Table of outward shift of the neighbours and maximum shift of a host atom for point defects in crystals that contain silicon

The table lists outward shift of the neighbours and maximum shift of a host atom for 20 point defects in crystals that contain silicon, calculated with PET-OMat-S in UPET 0.3.1.

| crystal | crystal structure | defect | mean outward shift of neighbours (Å) | max. shift of a host atom (Å) |
|---|---|---|---|---|
| Si7C | P-43m | Si vacancy (next to 1 C), cell of 31 atoms | 0.404 | 0.41 |
| Be2SiGeAs4 | I-4 | Ge-on-Be antisite (site 2 of 2), cell of 32 atoms | 0.204 | 0.20 |
| Mg4SiSnO8 | F-43m | Sn-on-Mg antisite, cell of 28 atoms | 0.155 | 0.38 |
| BaCaAu2Si2 | Pmm2 | Ca vacancy, cell of 23 atoms | 0.138 | 0.28 |
| Si5Ge2C3 | Imm2 | Ge-on-Si antisite (site 3 of 3), cell of 30 atoms | 0.065 | 0.08 |
| SiGe5 | C222_1 | Ge-on-Si antisite, cell of 24 atoms | 0.043 | 0.04 |
| NiSi2 | fluorite | Si vacancy, cell of 23 atoms | 0.038 | 0.06 |
| Si3GeC2 | Pmm2 | Si vacancy (site 1 of 4), cell of 23 atoms | 0.035 | 1.90 |
| TiPtSi | half-Heusler | Ti-on-Pt antisite, cell of 24 atoms | −0.003 | 0.02 |
| TiTaSi2 | R-3m | Ti-on-Ta antisite, cell of 28 atoms | −0.031 | 0.03 |
| Si9Ge | R3m | Si-on-Ge antisite, cell of 40 atoms | −0.034 | 0.04 |
| Co7RuSi8 | R3 | Co vacancy (site 2 of 3), cell of 31 atoms | −0.039 | 0.11 |
| TiNiSi2 | P4/mmm | Si-on-Ti antisite, cell of 32 atoms | −0.086 | 0.21 |
| SiO2 | P4_2/mnm | O vacancy, −3.6% biaxial strain in the (001) plane, cell of 23 atoms | −0.094 | 0.17 |
| CoNi3Si8 | Pmmm | Ni vacancy (site 2 of 2), cell of 23 atoms | −0.129 | 0.15 |
| Si7Sn | Amm2 | Si-on-Sn antisite, cell of 32 atoms | −0.170 | 0.18 |
| Si2GeC | R3m | C-on-Ge antisite, +0.5% biaxial strain in the (0001) plane, cell of 28 atoms | −0.322 | 0.33 |
| ZnCdSiO4 | I2_12_12_1 | Si-on-Cd antisite, cell of 28 atoms | −0.355 | 0.58 |
| Si5Sn2 | R3m | Si vacancy (site 1 of 10), cell of 41 atoms | −0.378 | 0.39 |
| Si7Ge4C | Cm | Si vacancy (site 1 of 7), cell of 35 atoms | −0.414 | 0.93 |

For the maximum shift of a host atom, the two ends of the table are the Ti-on-Pt antisite in TiPtSi at 0.02 Å and the Si vacancy in Si3GeC2 at 1.90 Å. The outward shifts of the neighbours do not follow the maximum shifts of a host atom in any recognisable pattern.